Calculated bulk modulus, mean nearest-neighbour distance and shear modulus: crystals that contain silicon

Here you find 8 crystals that contain silicon. For each of them, the bulk modulus, mean nearest-neighbour distance and shear modulus were calculated with PET-MAD-S 1.6 in UPET, and the table shows the results.

| crystal | bulk modulus (GPa) | mean nearest-neighbour distance (Å) | shear modulus (GPa) |
|---|---|---|---|
| Cu2HgSiSeS3 (Cm) | 70 | 2.2577 | 27 |
| BaSrSi4 (C222_1) | 56 | 2.7086 | 31 |
| ZnSiN2 (R3m) | 186 | 1.7761 | 98 |
| Be2SiSnSbAs3 (P1) | 66 | 2.3436 | 45 |
| Ti3MoSi4 (Pm) | 156 | 2.4549 | 100 |
| HfSi2GeO8 (C2/m) | 264 | 1.8211 | 159 |
| Si8GeSnC10 (P1) | 196 | 1.8992 | 164 |
| Si3Pb2 (Cm) | 56 | 2.5076 | 29 |

The bulk modulus and the mean nearest-neighbour distance tend to move in opposite directions in this table, although not every pair of crystals follows the pattern. Ti3MoSi4 and Cu2HgSiSeS3 go against this tendency. The bulk modulus is 156 GPa for Ti3MoSi4 and 70 GPa for Cu2HgSiSeS3, so it is higher for Ti3MoSi4, but the mean nearest-neighbour distance of Ti3MoSi4 is larger: 2.4549 Å compared with 2.2577 Å. Of all crystals in the table, BaSrSi4 has the largest mean nearest-neighbour distance (2.7086 Å), and ZnSiN2 has the smallest mean nearest-neighbour distance (1.7761 Å).